In this table you will find 13 crystals of space group P-6m2. I computed their volume per atom and density with PBE, running VASP. The mean atomic mass in the table is not a result of the calculations. It follows directly from the formula.

\begin{tabular}{lrrr}
\hline
crystal & volume per atom (Å³) & mean atomic mass (u) & density (g/cm³) \\
\hline
Rb & 91.3 & 85.5 & 1.55 \\
K3RuW & 42.7 & 80.4 & 3.13 \\
MgCd3Se3 & 35.1 & 85.5 & 4.04 \\
MgCd2S3 & 23.2 & 57.6 & 4.11 \\
NbAl2N3 & 12.5 & 31.5 & 4.17 \\
CaGaAs & 23.8 & 61.6 & 4.30 \\
CsZn4Mo & 27.3 & 81.7 & 4.96 \\
Sn2TeO3 & 22.5 & 68.8 & 5.08 \\
CdHgS2 & 27.2 & 94.3 & 5.75 \\
Tl2SnH4 & 19.9 & 75.9 & 6.34 \\
In3O2 & 18.7 & 75.3 & 6.69 \\
InBiO & 22.3 & 113.3 & 8.44 \\
Cu3Mo & 13.2 & 71.6 & 9.03 \\
\hline
\end{tabular}

- At one end of the range in volume per atom stands Rb with 91.3 Å³, at the other NbAl2N3 with 12.5 Å³.
- Where the density is higher, the volume per atom is mostly smaller.
- Not every pair fits. For CdHgS2 and NbAl2N3 the density is 5.75 g/cm³ and 4.17 g/cm³, the volume per atom 27.2 Å³ and 12.5 Å³, so CdHgS2 has the larger volume per atom in spite of its higher density.
- The larger volume per atom of CdHgS2 would suggest a lower density, but its atoms are heavier on average (94.3 u against 31.5 u for NbAl2N3). That is what makes CdHgS2 the denser of the two.
- Likewise, CsZn4Mo has a higher density than MgCd2S3, at 4.96 g/cm³ compared with 4.11 g/cm³, while its volume per atom, 27.3 Å³, is larger than that of MgCd2S3, which is 23.2 Å³.
- For CsZn4Mo the volume per atom is larger than for MgCd2S3, yet the density is higher. I attribute this to the heavier atoms of CsZn4Mo: 81.7 u on average, compared with 57.6 u.